Table of ionisation energy, electron affinity and minimum direct gap for films with (100) faces

The table below lists the ionisation energy, electron affinity and minimum direct gap of 11 films with (100) faces. All values were calculated with PBEsol in VASP.

| crystal | crystal structure | film | ionisation energy (eV) | electron affinity (eV) | minimum direct gap (eV) |
|---|---|---|---|---|---|
| SnO2(100) | Pbcn | 7.1 Å | 7.987 | 6.6 | 1.457 |
| HfTiO4(100) | – | 12 Å, O at the surface | 7.263 | 3.8 | 3.533 |
| PbHBrO(100) | Pnma | 7.3 Å | 6.500 | 3.7 | 3.187 |
| ZrHfO4(100) | Pmmn | 7.2 Å | 5.898 | 2.4 | 3.597 |
| MgCd4Se5(100) | I-4m2 | 4.3 Å | 5.815 | 3.8 | 2.009 |
| Zn3Te2Se(100) | Imm2 | 4.2 Å | 5.503 | 3.1 | 2.425 |
| In2PN(100) | Pmn2_1 | 3.8 Å | 5.471 | 3.9 | 1.697 |
| InAlN2(100) | Pna2_1 | 14.3 Å | 5.358 | 4.3 | 1.194 |
| AlIn2N3(100) | Cmc2_1 | 15.3 Å | 5.306 | 4.4 | 0.862 |
| In3As2N(100) | Imm2 | 8.0 Å | 5.087 | 4.3 | 0.789 |
| Ba2CaB2O6(100) | C2/m | 4.2 Å | 3.664 | 1.4 | 2.265 |

Of the crystals listed, SnO2(100) has the largest electron affinity, at 6.6 eV, and Ba2CaB2O6(100) has the smallest electron affinity, at 1.4 eV. The minimum direct gap and the electron affinity tend to run in opposite directions here. Where the minimum direct gap is larger, the electron affinity is mostly smaller. Compare HfTiO4(100) with Ba2CaB2O6(100): the minimum direct gap of HfTiO4(100) is larger (3.533 eV against 2.265 eV), while its electron affinity is larger (3.8 eV against 1.4 eV). This runs against the tendency.